**Results for films that contain vanadium: density of states near the Fermi level and work function**

For 16 films that contain vanadium, the table gives the density of states near the Fermi level and work function as calculated with PBE in VASP 6.6.1. Relaxation of the crystal structures had been done with PBEsol before the present calculations.

| crystal | crystal structure | film | DOS within 0.2 eV of the Fermi level (states/eV per atom) | work function (eV) |
|---|---|---|---|---|
| TaVN2(11-20) | P-6m2 | 8.5 Å | 0.37 | 4.08 |
| V5S2O8(100) | – | 11 Å, S at the surface | 0.45 | 5.80 |
| ZrV2CN2(11-20) | P3m1 | 9.1 Å | 0.54 | 3.37 |
| VMoN2(11-20) | P-6m2 | 6.9 Å | 0.57 | 3.83 |
| Ti4VCN4(001) | Immm | 7.4 Å | 0.60 | 3.24 |
| ScVSi4(110) | – | 8 Å, Sc at the surface | 0.66 | 3.84 |
| NbVN2(100) | Imm2 | 8.5 Å | 0.66 | 4.05 |
| VN(11-20) | WC type | 6.8 Å | 0.66 | 4.07 |
| VReSi4(100) | – | 8 Å, Si at the surface | 0.66 | 4.47 |
| VP(10-10) | NiAs type | 10.7 Å | 0.89 | 4.74 |
| VAl(11-20) | WC type | 4.1 Å | 0.97 | 4.05 |
| TiVSi2(100) | Immm | 3.4 Å | 0.97 | 3.68 |
| V2N(110) | I4_1/amd | 5.6 Å | 1.05 | 3.59 |
| VPt3(100) | I4/mmm | 7.7 Å | 1.12 | 5.09 |
| VCoSi(010) | Pnma | 8.8 Å | 1.20 | 4.70 |
| Ta2V(001) | Fmmm | 19.9 Å | 1.37 | 4.78 |

Between work function and density of states near the Fermi level, the values in the table reveal no clear connection. The density of states near the Fermi level ranges from 0.37 states/eV per atom for TaVN2(11-20) to 1.37 states/eV per atom for Ta2V(001).